# Computed volume per atom and Drude plasma energy for a set of crystals that contain silicon

This table collects the calculated volume per atom and Drude plasma energy of 11 crystals that contain silicon. The unnamed code serves for all calculations, which use PBEsol.

| crystal | volume per atom (Å³) | Drude plasma energy (eV) |
|---|---|---|
| HfNi2Si2 (I4/mmm) | 13.24 | 5.385 |
| CaCu2Si2 (I4/mmm) | 15.74 | 5.896 |
| TiMoSi2Ge2 (F222) | 14.35 | 3.519 |
| MoSiGe (F222) | 14.05 | 2.233 |
| TiSiGe (Fdd2) | 14.63 | 4.995 |
| Ru4SiGe (P4/mmm) | 14.88 | 7.034 |
| PtSi (Pmma) | 14.30 | 6.101 |
| TaWSiC (Pmm2) | 13.36 | 4.268 |
| NiPdSi4 (P4/mmm) | 14.42 | 5.511 |
| SrAlSi (P-6m2) | 24.11 | 4.038 |
| TiWSi (P3m1) | 15.61 | 2.242 |

No systematic connection between volume per atom and Drude plasma energy appears in these data. CaCu2Si2 and TiWSi have nearly the same volume per atom (15.74 Å³ and 15.61 Å³) but clearly different Drude plasma energy (5.896 eV and 2.242 eV). Of all entries, SrAlSi shows the largest volume per atom, at 24.11 Å³, while HfNi2Si2 shows the smallest volume per atom, at 13.24 Å³.